**Minimum optical phonon frequency and Young's modulus of crystals of space group Pm**

UPET 0.3.1 was used with PET-OMat-S for all entries. The table holds minimum optical phonon frequency and Young's modulus. It covers 14 crystals of space group Pm.

```
crystal      min. optical phonon at Γ (cm⁻¹)  Young's modulus (GPa)
Ge12SnPb3                              25.12                     67
CsBaSb4                                35.88                     25
Al2GaSb2As                             45.47                     77
Cu2Ag3PdSn2                            53.09                     71
Mn3NiSb3As5                            54.88                    149
Ta2PtWSi4                              60.46                    129
V2Co3PtSi2                             72.33                    138
La2ScAlO6                              80.79                    106
NiIrSiGe                               82.10                    189
CoRh                                   96.83                    261
V3Ni4Si                               102.79                    139
ZrTa3Si4                              115.25                    259
CoNi2PtB4                             128.82                    247
Zr3MoSi4                              138.97                    229
```

The Young's modulus tends to follow the minimum optical phonon frequency. Crystals whose minimum optical phonon frequency is higher mostly have a Young's modulus that is higher. La2ScAlO6 and Mn3NiSb3As5 break this trend. La2ScAlO6 has the higher minimum optical phonon frequency of the two, 80.79 cm⁻¹ against 54.88 cm⁻¹. Yet its Young's modulus is lower: 106 GPa against 149 GPa.

3 of the crystals contain cobalt. Their mean Young's modulus is 215 GPa. For the others it is 131 GPa. Among these crystals, CoRh has the highest Young's modulus. CsBaSb4 has the lowest one.

A calculated result says nothing about synthesis. Some of these crystals have only been predicted.